**Tabulated work function, density of states near the Fermi level, mean nearest-neighbour distance and surface energy for films with (100) faces**

Collected below are the work function, density of states near the Fermi level, mean nearest-neighbour distance and surface energy of 7 films with (100) faces, obtained from r2SCAN calculations carried out with the unnamed code.

| crystal | crystal structure | film | work function (eV) | DOS within 0.2 eV of the Fermi level (states/eV per atom) | mean nearest-neighbour distance (Å) | surface energy (J/m²) |
|---|---|---|---|---|---|---|
| LuC2(100) | I4/mmm | 3.5 Å | 3.726 | 0.252 | 1.6582 | 1.171 |
| NiSi(100) | Pmmn | 13.3 Å | 4.847 | 0.296 | 2.2999 | 1.596 |
| WO2(100) | rutile | 10.0 Å | 5.950 | 0.305 | 1.9225 | 1.804 |
| RuB2(100) | Pmmn | 5.7 Å | 5.090 | 0.334 | 1.8501 | 2.673 |
| SrCu2Sb2(100) | P4/nmm | 9.0 Å | 4.079 | 0.420 | 2.7237 | 0.655 |
| WGe2(100) | I4/mmm | 11.6 Å | 4.878 | 0.483 | 2.6439 | 2.063 |
| TaNbAsP(100) | Imm2 | 5.1 Å | 4.706 | 0.719 | 2.4844 | 2.570 |

Crystals with a larger mean nearest-neighbour distance tend to have a higher density of states near the Fermi level as well. The tendency is not without exceptions. Thus NiSi(100) has a larger mean nearest-neighbour distance than RuB2(100) (2.2999 Å against 1.8501 Å), yet its density of states near the Fermi level is lower: 0.296 states/eV per atom compared with 0.334 states/eV per atom.